The table below lists Debye temperature, shear modulus and formation energy for 12 crystals that contain niobium. All values are calculated, using PET-MAD-S 1.6 in UPET 0.3.1.

| crystal | structure | elastic Debye temperature (K) | shear modulus (GPa) | formation energy (eV/atom) |
|---|---|---|---|---|
| HfNb3N4 | C2/m | 653.0 | 187.18 | -1.25 |
| Ta2Nb2PN3 | C2 | 579.6 | 172.99 | -0.99 |
| NbB2 | P6/mmm | 759.4 | 161.48 | -0.78 |
| TaNb3N5 | Cm | 577.6 | 132.23 | -1.27 |
| ZrHfNbN3 | I4mm | 506.4 | 115.26 | -1.70 |
| TaNbC | P31m | 421.8 | 105.75 | -0.66 |
| ZrNb3N4 | C2/m | 540.0 | 103.90 | -1.36 |
| Nb4P3C | P3m1 | 505.7 | 93.27 | -0.77 |
| TaNbC2 | Imm2 | 428.0 | 89.74 | -0.33 |
| TaNb3W4 | Cmmm | 284.2 | 70.21 | -0.02 |
| HfNbMo2 | P2/m | 301.6 | 60.58 | 0.00 |
| Ta2NbRu3 | P4/mmm | 256.5 | 48.54 | -0.33 |

Shear modulus and Debye temperature tend to go together. Where the shear modulus is higher, the Debye temperature is usually higher too. The trend breaks for TaNbC and Nb4P3C. Their shear moduli are 105.75 GPa and 93.27 GPa, their Debye temperatures 421.8 K and 505.7 K. So TaNbC has the higher shear modulus but a lower Debye temperature. The mean Debye temperature is 571.3 K for the 5 crystals that contain nitrogen. For all others it is 422.5 K.